Calculated maximum shift of a host atom, outward shift of the neighbours and defect formation energy for ruthenium vacancies

VASP was used to calculate maximum shift of a host atom, outward shift of the neighbours and defect formation energy at the r2SCAN level for 11 ruthenium vacancies, and the table reports the values obtained.

| crystal | crystal structure | defect | max. shift of a host atom (Å) | mean outward shift of neighbours (Å) | defect formation energy (eV) |
|---|---|---|---|---|---|
| AlAgRhRu | F-43m | Ru vacancy, cell of 31 atoms | 0.3 | -0.10 | -0.61 |
| BaNiRuAs2 | I-4m2 | Ru vacancy, cell of 24 atoms | 0.2 | -0.17 | 0.59 |
| RuSb2 | Pnnm | Ru vacancy, cell of 23 atoms | 0.1 | -0.05 | 1.29 |
| Ru4Si3Ge | R3 | Ru vacancy (next to 2 Ge, 6 Ru and 5 Si), cell of 31 atoms | 0.2 | -0.07 | 1.42 |
| Al2CoRu | P4/mmm | Ru vacancy, cell of 31 atoms | 0.0 | 0.01 | 1.86 |
| MgRuSn4 | I4/mcm | Ru vacancy, cell of 23 atoms | 0.1 | -0.02 | 2.49 |
| Ru | fcc | Ru vacancy, cell of 26 atoms | 0.0 | 0.03 | 2.52 |
| IrRu5 | R32 | Ru vacancy (next to 3 Ir and 9 Ru), cell of 23 atoms | 0.0 | -0.02 | 2.65 |
| NbAlRu2 | Heusler | Ru vacancy, cell of 31 atoms | 0.1 | -0.06 | 2.88 |
| Al2Ru | I4/mmm | Ru vacancy, cell of 26 atoms | 0.1 | -0.02 | 3.24 |
| Ru3WO8 | Pmmm | Ru vacancy (site 1 of 3), cell of 23 atoms | 0.3 | 0.23 | 3.53 |

The largest outward shift of the neighbours in the table belongs to the Ru vacancy in Ru3WO8 (0.23 Å), the smallest to the Ru vacancy in BaNiRuAs2 (-0.17 Å). The data show a tendency for a larger outward shift of the neighbours to go with a higher defect formation energy. Compare the Ru vacancy in Al2CoRu (outward shift of the neighbours 0.01 Å, defect formation energy 1.86 eV) with the Ru vacancy in NbAlRu2 (outward shift of the neighbours -0.06 Å, defect formation energy 2.88 eV). Here the crystal with the larger outward shift of the neighbours has the lower defect formation energy.